This table lists the density, minimum direct gap and mean nearest-neighbour distance of 8 crystals of space group P3_221, which I calculated with r2SCAN in VASP 6.6.1. Unlike the other columns, the mean atomic mass needs no calculation beyond the formula.

```
crystal	density (g/cm³)	mean atomic mass (u)	minimum direct gap (eV)	mean nearest-neighbour distance (Å)
CO2	3.402	14.67	7.10	1.394
SiO2	2.627	20.03	6.88	1.612
TiO2	2.236	26.62	3.96	1.812
SiSe2	4.006	62.01	2.19	2.297
HgS	7.602	116.33	1.90	2.380
Te	5.864	127.60	0.52	2.834
HgSe	8.336	139.78	1.29	2.516
HgTe	8.316	164.09	1.06	2.716
```

Of all the crystals here, Te has the largest mean nearest-neighbour distance (2.834 Å) and CO2 the smallest mean nearest-neighbour distance (1.394 Å). Ordering the rows by rising mean nearest-neighbour distance orders them by falling minimum direct gap, with no exception. The mean nearest-neighbour distance rises at each step along HgS 2.380 Å, HgSe 2.516 Å, HgTe 2.716 Å, where one element moves down its group.